## Cohesive energies of crystals that contain tantalum

The cohesive energies in the following table were computed in the unnamed plane-wave code with r2SCAN, for 6 crystals that contain tantalum. Unlike the other columns, the mean atomic mass was not calculated but taken from the formula.

```
crystal,structure,cohesive energy (eV/atom),mean atomic mass (u)
Ta2H,C222,6.3,120.97
TaN,Fm-3m,7.3,97.48
BaTaO3,Pm-3m,6.8,73.26
Ta2O5,C2/m,7.2,63.13
Ta2O5,Pmmn,7.4,63.13
Ta2O5,Cmmm,7.4,63.13
```

There is a general tendency for the mean atomic mass to fall as the cohesive energy rises, though not in every case. This does not hold for TaN and BaTaO3. Although TaN has a higher cohesive energy, 7.3 eV/atom against 6.8 eV/atom, its mean atomic mass of 97.48 u is higher than the 73.26 u of BaTaO3.